# Calculated volume per atom and formation energy for crystals that contain lutetium

We look at 7 crystals that contain lutetium. Their volume per atom and formation energy were calculated with PBEsol. The code was VASP.

```
crystal     structure  volume per atom (Å³)  formation energy (eV/atom)
Lu3TiH8         Pm-3m                 9.293                       −0.69
LuAg2B6          Cmmm                10.331                        0.07
LuNbSiGeO8      I-4m2                11.254                       −2.72
LuIn3C3      P6_3/mmc                15.681                        0.49
LaLu3S4         Pm-3m                20.360                       −1.94
Lu4As3P         Pm-3m                21.672                       −1.53
LuPb2AsSe6     P4/mmm                27.752                       −0.29
```

The formation energy ranges from −2.72 eV/atom for LuNbSiGeO8 to 0.49 eV/atom for LuIn3C3. Sorting by formation energy gives no clear order in volume per atom. The two look unrelated in this set.